## Crystals that contain tantalum: calculated maximum zone-centre phonon frequency without LO shift, shear modulus and Poisson's ratio

Here are the maximum zone-centre phonon frequency without LO shift, shear modulus and Poisson's ratio I calculated for 15 crystals that contain tantalum, using PET-OMAD-S as implemented in UPET 0.3.1.

```
crystal	structure	max. phonon at Γ, no LO shift (cm⁻¹)	shear modulus (GPa)	Poisson's ratio
TaInC2	P6_3mc	817.33	44.2	0.364
ZrTaN2	P-3m1	716.40	164.1	0.245
Ta2Nb3C5	R-3m	671.93	142.0	0.286
TaNb2C3	P-3m1	666.01	140.6	0.286
HfTaC	R3m	629.69	38.1	0.394
TaNbCN	Cm	596.94	165.3	0.257
TaAl7Rh3W	P312	379.41	66.9	0.315
TiTaAl4	Amm2	347.62	73.8	0.248
TiTaNbAl5	P4/mmm	320.62	70.2	0.255
Ta2Co	I4/mcm	288.78	70.2	0.348
TaNb5As6	P-6m2	278.68	88.5	0.260
TaCo2Rh	P4/mmm	252.60	141.2	0.257
TaRuWMo	F-43m	234.50	101.0	0.333
Ta2NbW3	Cmmm	208.72	66.0	0.367
Ta2Mo	CdI2 type	193.69	60.6	0.363
```

The Poisson's ratio and the shear modulus broadly run against each other here, so that a higher Poisson's ratio usually comes with a lower shear modulus. Ta2Nb3C5 and TiTaAl4 go against the trend. With a Poisson's ratio of 0.286, Ta2Nb3C5 lies above TiTaAl4 at 0.248, while its shear modulus is higher, at 142.0 GPa against 73.8 GPa. The shear modulus ranges from 38.1 GPa for HfTaC up to 165.3 GPa for TaNbCN. A similar Poisson's ratio does not guarantee a similar shear modulus: TaNb5As6 and TaCo2Rh have Poisson's ratios of 0.260 and 0.257 but shear moduli of 88.5 GPa and 141.2 GPa.